Table of density of states near the Fermi level and substitution energy for antimony-doped crystals

VASP 6.6.1 calculations with PBE supplied the density of states near the Fermi level and substitution energy of the 15 antimony-doped crystals tabulated below.

```
crystal	crystal structure	defect	DOS within 0.4 eV of the Fermi level (states/eV per atom)	substitution energy (eV)
V6OsGe	Pm-3	Sb-doped, cell of 32 atoms	0.93	0.93
V6Ni16Si7	Fm-3m	Sb-doped, cell of 29 atoms	0.92	2.64
MoSiAs	P4/nmm	Sb-doped, cell of 24 atoms	0.55	2.36
BaSrPd4As4	C2/m	Sb-doped, cell of 30 atoms	0.45	0.01
MoP	WC type	Sb-doped, +2% biaxial strain in the (0001) plane, cell of 36 atoms	0.45	2.58
Sc4Ir7Si6	Im-3m	Sb-doped, cell of 34 atoms	0.38	1.01
TaWSe4	–	Sb-doped, sheet, cell of 36 atoms	0.34	3.30
Pt3SiGe	Cmcm	Sb-doped, cell of 30 atoms	0.33	0.60
Pt4SiGe	Cmmm	Sb-doped, cell of 24 atoms	0.28	0.90
CoNi3Si8	Pmmm	Sb-doped, cell of 24 atoms	0.27	1.88
TaNbAsP	Imm2	Sb-doped, cell of 36 atoms	0.24	1.62
SiGe2C	P3m1	Sb-doped, cell of 36 atoms	0.19	1.55
Ge3C	P-3m1	Sb-doped, cell of 32 atoms	0.18	1.37
Si2GeSn	P3m1	Sb-doped, cell of 36 atoms	0.15	0.37
Si2GeSnC2	P3m1	Sb-doped, cell of 54 atoms	0.15	1.55
```

Similar density of states near the Fermi level does not imply similar substitution energy: Sb-doped V6OsGe (0.93 states/eV per atom, 0.93 eV) and Sb-doped V6Ni16Si7 (0.92 states/eV per atom, 2.64 eV) show this. Sorting the table by density of states near the Fermi level does not bring the substitution energies into any clear order.

For these energies, the defects are taken as neutral and atoms are exchanged with the pure elements.